The following table holds results for 7 gallium interstitials, namely their maximum shift of a host atom and defect formation energy. These were computed with r2SCAN in the unnamed plane-wave code.

```
crystal      crystal structure                                                                        defect  max. shift of a host atom (Å)  defect formation energy (eV)
GaN                   wurtzite  Ga interstitial, +0.75% biaxial strain in the (0001) plane, cell of 37 atoms                            0.2                          10.4
Ga3AsN2                 Cmc2_1                                             Ga interstitial, cell of 37 atoms                            0.6                           5.7
Al5Ga3AsP7                 R3m                                             Ga interstitial, cell of 49 atoms                            0.2                           3.8
Al2Ga4P5N                   C2                                             Ga interstitial, cell of 37 atoms                            0.2                           3.6
Al5GaAs3P2N                 Cm                                             Ga interstitial, cell of 37 atoms                            0.8                           1.6
Sr2AlGa3Au4              P-4m2                                             Ga interstitial, cell of 31 atoms                            2.3                           1.4
Ga2In2Te5S                  Cm                                             Ga interstitial, cell of 31 atoms                            0.9                           1.1
```

The highest defect formation energy in the table belongs to the Ga interstitial in GaN (10.4 eV), and the lowest to the Ga interstitial in Ga2In2Te5S (1.1 eV). In this table, a higher defect formation energy mostly goes along with a smaller maximum shift of a host atom.

This does not hold for the Ga interstitial in Ga3AsN2 and the Ga interstitial in Al2Ga4P5N. Although the Ga interstitial in Ga3AsN2 has the higher defect formation energy of the two (5.7 eV against 3.6 eV), its maximum shift of a host atom is larger, at 0.6 Å against 0.2 Å. If only the 4 crystals that contain nitrogen are considered, the mean defect formation energy is 5.3 eV. The remaining crystals give a mean of 2.1 eV. The defect energies are given for neutral defects, with atoms exchanged with the pure elements.